The table lists the substitution energy, maximum atomic spin moment and density of states near the Fermi level of 8 iron-doped crystals that contain platinum, calculated with r2SCAN in VASP.

```
crystal     crystal structure                      defect  substitution energy (eV)  max. spin moment of an atom (μB)  DOS within 0.4 eV of the Fermi level (states/eV per atom)
PtIrMo6                  Pm-3  Fe-doped, cell of 32 atoms                     0.464                               2.8                                                       0.94
AuPt3              Cu3Au type  Fe-doped, cell of 32 atoms                    -1.391                               3.6                                                       0.93
AgPt3              Cu3Au type  Fe-doped, cell of 32 atoms                    -1.128                               3.6                                                       0.82
TiPt3              Cu3Au type  Fe-doped, cell of 32 atoms                     0.703                               2.7                                                       0.54
Al3NiCuPt                 R3m  Fe-doped, cell of 24 atoms                     0.268                               3.2                                                       0.46
HgPt5P                 P4/mmm  Fe-doped, cell of 28 atoms                     0.281                               3.3                                                       0.41
Al2Pt            antifluorite  Fe-doped, cell of 48 atoms                     3.207                               2.1                                                       0.39
Al4CoPtRu2             P4/mmm  Fe-doped, cell of 32 atoms                     0.596                               1.6                                                       0.31
```

There is a general tendency for the maximum atomic spin moment to be smaller where the substitution energy is higher. Fe-doped TiPt3 and Fe-doped Al4CoPtRu2 run against this tendency. Although the substitution energy of Fe-doped TiPt3 is higher, 0.703 eV as against 0.596 eV, its maximum atomic spin moment (2.7 μB) is larger than that of Fe-doped Al4CoPtRu2 (1.6 μB).

Among the 3 crystals that contain aluminium, the substitution energy averages 1.357 eV, and among the others it averages -0.214 eV. No crystal in the table exceeds the substitution energy of Fe-doped Al2Pt, which is 3.207 eV, and none falls below that of Fe-doped AuPt3, which is -1.391 eV.

The defects carry no charge, and the atoms added or removed are exchanged with the pure elements.